Comparing band gaps across crystals that contain sulfur

We use Elk 10.4.9 with LDA to calculate the band gaps of 10 crystals that contain sulfur. The table shows the results. The calculations use crystal structures that we relax beforehand with rev-vdW-DF2. Unlike the other columns, the mean atomic mass is not a calculated result but follows from the formula.

```
crystal    structure  mean atomic mass (u)  band gap (eV)
GaSBr           Pmmn                    61          1.286
HgS           P3_221                   116          1.180
WMo3S8          Pmm2                    61          0.798
WSeS           P-3m1                    98          0.756
GeSnS2        Pmn2_1                    64          0.747
ZnSnS2          R-3m                    62          0.621
HfSeS          P-3m1                    97          0.457
TiS2       CdI2 type                    37          0.000
TiWSe2S2        P3m1                    76          0.000
TaMoSe2S2      P-6m2                    83          0.000
```

Sorting the crystals by band gap does not bring the mean atomic mass into any clear order. Taking the 4 crystals that contain selenium as one group, we obtain a mean band gap of 0.303 eV. The other crystals give 0.772 eV.